Below are 10 crystals of three elements. For each, the table gives minimum optical phonon frequency, transverse speed of sound and elastic constant C13, calculated with SevenNet-l3i5 in SevenNet.

| crystal | min. optical phonon at Γ (cm⁻¹) | transverse speed of sound (km/s) | C13 (GPa) |
|---|---|---|---|
| Cu3AuO2 (R-3m) | 57 | 0.59 | 97 |
| CuAu5Sn6 (P-3m1) | 22 | 1.18 | 58 |
| Na3AsSe3 (R3c) | 42 | 1.35 | 13 |
| LaAl2Pb2 (P-3m1) | 45 | 1.48 | 34 |
| Zn2Cd3Te5 (R3m) | 22 | 1.62 | 23 |
| FePdSn2 (P6/mmm) | 15 | 1.81 | 69 |
| Hf2SN2 (P6_3/mmc) | 46 | 2.54 | 102 |
| Sc6AsN5 (P31m) | 113 | 2.82 | 95 |
| Hf2CrN3 (P-3m1) | 66 | 3.05 | 220 |
| TiMo2B6 (R-3m) | 84 | 3.69 | 213 |

Elastic constant C13 spans from 13 GPa for Na3AsSe3 to 220 GPa for Hf2CrN3. So Hf2CrN3 has the highest elastic constant C13 and Na3AsSe3 the lowest elastic constant C13. As a rule, a higher elastic constant C13 goes with a higher minimum optical phonon frequency. Some crystals may not follow it.

FePdSn2 goes against this. Its elastic constant C13 is higher than that of Na3AsSe3, 69 GPa against 13 GPa. Yet its minimum optical phonon frequency is lower: 15 cm⁻¹ against 42 cm⁻¹. Of the crystals listed, 3 contain nitrogen. On average their elastic constant C13 is 139 GPa, against 72 GPa for the rest.